## Gap between filled and empty levels and maximum atomic spin moment of point defects in crystals that contain silicon

Each row gives the calculated gap between filled and empty levels and maximum atomic spin moment of one of 10 point defects in crystals that contain silicon (PBEsol, SIESTA). The crystal structures were relaxed beforehand with PBE.

| crystal | crystal structure | defect | gap between filled and empty levels (eV) | max. spin moment of an atom (μB) |
|---|---|---|---|---|
| Hf2SiGeO8 | I-4 | 12.5% N | 0.92 | 0.742 |
| Si3N4 | I-43d | Si-on-N antisite, cell of 28 atoms | 0.27 | 0.484 |
| Si2GeO6 | C2 | Si vacancy, cell of 35 atoms | 0.25 | 0.977 |
| Si2GeN4 | Cc | N-on-Ge antisite, cell of 28 atoms | 0.15 | 0.318 |
| SiSn3O8 | C2/m | Sn vacancy (site 1 of 2), cell of 35 atoms | 0.02 | 0.662 |
| Mg2SiSnN4 | I-4 | Ga-doped, cell of 32 atoms | 0.00 | 0.102 |
| Hf3Si3N8 | R3 | N vacancy (next to 3 Si), cell of 27 atoms | 0.00 | 0.162 |
| Si5GeN8 | Pm | N vacancy (site 1 of 8), cell of 27 atoms | 0.00 | 0.407 |
| MgSiN2 | Pna2_1 | 25% B | 0.00 | 0.216 |
| SiC | P6_3mc | C vacancy (site 1 of 2), cell of 71 atoms | 0.00 | 0.340 |

In most pairs of crystals, the one with the larger maximum atomic spin moment also has the larger gap between filled and empty levels. The trend fails for the N vacancy in Si5GeN8 against the N-on-Ge antisite in Si2GeN4. With the larger maximum atomic spin moment (0.407 μB against 0.318 μB), the N vacancy in Si5GeN8 has the smaller gap between filled and empty levels (0.00 eV against 0.15 eV). The 3 crystals that contain oxygen have a mean gap between filled and empty levels of 0.40 eV, the others one of 0.06 eV.